# Table of volume per atom, net spin moment per atom and density for crystals of three elements

For 6 crystals of three elements, the volume per atom, net spin moment per atom and density were calculated with r2SCAN using the unnamed code. The results are collected in the following table. No calculation is involved in the mean atomic mass, which is fixed by the chemical formula.

```
crystal   structure  mean atomic mass (u)  volume per atom (Å³)  net moment per atom (μB)  density (g/cm³)
Cr2AlN     P6_3/mmc                  36.2                  11.6                      1.13              5.2
Al2Ni5Pd     I4/mmm                  56.7                  11.6                      0.22              8.1
MnSnO3          R-3                  44.3                  12.0                      1.00              6.1
Sr3Ru2O7     I4/mmm                  48.1                  13.1                      0.34              6.1
CrReO4        P-43m                  50.4                  14.0                      0.83              6.0
CdMoF6          R-3                  40.3                  14.7                      0.25              4.5
```

The density ranges from 4.5 g/cm³ for CdMoF6 to 8.1 g/cm³ for Al2Ni5Pd. The mean atomic mass and the density show a broad tendency to go together. Crystals with a higher mean atomic mass mostly also have a higher density. Against this tendency, CrReO4 has a higher mean atomic mass than MnSnO3 (50.4 u and 44.3 u) but a lower density (6.0 g/cm³ and 6.1 g/cm³).